Here are 8 crystals of space group Amm2, and for each one we've got the maximum zone-centre phonon frequency without LO shift and minimum optical phonon frequency, computed with PBE+D3(BJ) using VASP.

```
crystal,"max. phonon at Γ, no LO shift (cm⁻¹)",min. optical phonon at Γ (cm⁻¹)
MgSn3O4,565.1,77
ZnSn3O4,497.6,65
Au2ICl,229.8,54
GaAgSeS,292.0,50
ZnCd2SnO4,447.3,47
Au2IBr,192.0,45
GePN3,1087.7,-80
SnPN3,1066.9,-83
```

If you try to line up maximum zone-centre phonon frequency without LO shift against minimum optical phonon frequency here, no pattern really shows up. Of all the crystals listed, MgSn3O4 comes out with the highest minimum optical phonon frequency, 77 cm⁻¹, while SnPN3 has the lowest, -83 cm⁻¹. Averaged over the 3 crystals that contain oxygen, minimum optical phonon frequency comes to 63 cm⁻¹. For all the others it's -3 cm⁻¹. Any phonon frequency listed below zero is really an imaginary frequency. When that shows up, we read it as the structure not being stable in this form.